**Calculated density and mean nearest-neighbour distance for crystals that contain calcium**

For 16 crystals that contain calcium, density and mean nearest-neighbour distance were computed at the SevenNet-l3i5 level with SevenNet, as listed below. The mean atomic mass is derived from the composition alone, not from the calculations. Some of these crystals exist only on paper, and calculations of this kind do not show which of them can be made.

| crystal | density (g/cm³) | mean atomic mass (u) | mean nearest-neighbour distance (Å) |
|---|---|---|---|
| Ca3CdF8 (Cmmm) | 3.8 | 32.1 | 2.38 |
| Ca2TiGeN4 (I-4) | 3.7 | 32.1 | 2.03 |
| SrCaCu2S4 (P4/mmm) | 3.9 | 47.9 | 2.51 |
| Ca5Zn2O7 (C2/m) | 4.0 | 31.7 | 2.23 |
| SrCaTi2O6 (Imm2) | 4.4 | 31.9 | 2.03 |
| Ca2ZrTiO6 (C2/m) | 4.2 | 31.5 | 2.07 |
| CaZnF4 (Cmmm) | 3.5 | 30.2 | 2.10 |
| CaAgGe (P-62m) | 5.5 | 73.5 | 2.85 |
| Ca2SnTeO6 (C2/m) | 5.1 | 42.2 | 2.15 |
| Ca2SnPBr3 (P4/mmm) | 3.8 | 67.1 | 2.90 |
| SrCa3Sc2Ru2O12 (R3) | 4.6 | 34.6 | 2.07 |
| Ca3AsP (Pmm2) | 2.3 | 45.2 | 2.89 |
| CaPdH3 (cubic perovskite) | 4.8 | 29.9 | 2.02 |
| CaPbCl4 (R-3m) | 3.9 | 64.8 | 2.93 |
| Ca2ZrVS6 (P-3m1) | 3.0 | 41.5 | 2.49 |
| Ca2CdGe (Fmmm) | 4.2 | 66.3 | 3.14 |

The mean nearest-neighbour distance ranges from 2.02 Å for CaPdH3 to 3.14 Å for Ca2CdGe. As a rule, the entries with higher mean atomic masses also show larger mean nearest-neighbour distances. Compare Ca2TiGeN4 with CaZnF4: mean atomic mass 32.1 u and 30.2 u, mean nearest-neighbour distance 2.03 Å and 2.10 Å. Here the higher mean atomic mass comes with the smaller mean nearest-neighbour distance.